The volume per atom and density of crystals that contain arsenic from calculation

This table covers 14 crystals that contain arsenic. For each of them it gives the volume per atom and density. The values come from r2SCAN calculations run in the unnamed plane-wave code.

| crystal | structure | volume per atom (Å³) | density (g/cm³) |
|---|---|---|---|
| AlB3AsN3 | P3m1 | 8.96 | 4.083 |
| Ni2SbAs | P-6m2 | 15.65 | 8.330 |
| IrAs3 | Im-3 | 19.29 | 8.973 |
| BaCuRuAs2 | I-4m2 | 21.35 | 7.027 |
| Cu3AsSe4 | P-43m | 21.44 | 5.628 |
| Ga3InAs2P2 | P3m1 | 22.82 | 4.873 |
| Mg6As3P | R-3m | 22.91 | 2.911 |
| ThSc3As4 | Pm-3m | 22.92 | 6.037 |
| BePbAs2 | R3m | 23.62 | 6.433 |
| Mg2Ge2As3P | C2 | 23.97 | 3.893 |
| Ga3InSb2As2 | Fmm2 | 27.14 | 5.486 |
| Ga7Sb6As | R3m | 27.97 | 5.485 |
| SrHg2AsP | P4mm | 28.19 | 7.007 |
| AlIn5Sb4AsN | Pm | 29.15 | 5.588 |

Sorted by volume per atom, the table starts with AlB3AsN3 at 8.96 Å³. It ends with AlIn5Sb4AsN at 29.15 Å³. Sorting the crystals by volume per atom does not put them in any clear order of density. The density follows from two quantities. These are the mean atomic mass and the volume per atom. The first is divided by the second. A factor of 1.6605 converts u/Å³ to g/cm³. BePbAs2 and Mg2Ge2As3P have nearly the same volume per atom, 23.62 Å³ and 23.97 Å³. Their densities differ clearly, 6.433 g/cm³ against 3.893 g/cm³.